### Degree of spin polarisation near the Fermi level and Fermi velocity, calculated for crystals with the rock-salt structure

We calculated degree of spin polarisation near the Fermi level and Fermi velocity for 9 crystals with the rock-salt structure with LDA, running CP2K. The values follow.

\begin{tabular}{lrr}
\hline
crystal & degree of spin polarisation (\%) & mean Fermi velocity (×10⁵ m/s) \\
\hline
VSe & 81.3 & 2.1 \\
FeTe & 77.9 & 2.3 \\
CrN & 55.8 & 2.6 \\
FeO & 97.8 & 3.4 \\
VS & 35.6 & 3.5 \\
MnO & 30.1 & 4.7 \\
MnTe & 28.6 & 5.6 \\
MnSe & 18.5 & 5.9 \\
MnAs & 4.3 & 6.7 \\
\hline
\end{tabular}

- The highest Fermi velocity is that of MnAs, at 6.7 ×10⁵ m/s, and the lowest is that of VSe, at 2.1 ×10⁵ m/s.
- Broadly, Fermi velocity falls as degree of spin polarisation near the Fermi level rises.
- The tendency fails for FeO and FeTe: degree of spin polarisation near the Fermi level 97.8 % against 77.9 %, Fermi velocity 3.4 ×10⁵ m/s against 2.3 ×10⁵ m/s. The crystal with the higher degree of spin polarisation near the Fermi level, FeO, has the higher Fermi velocity.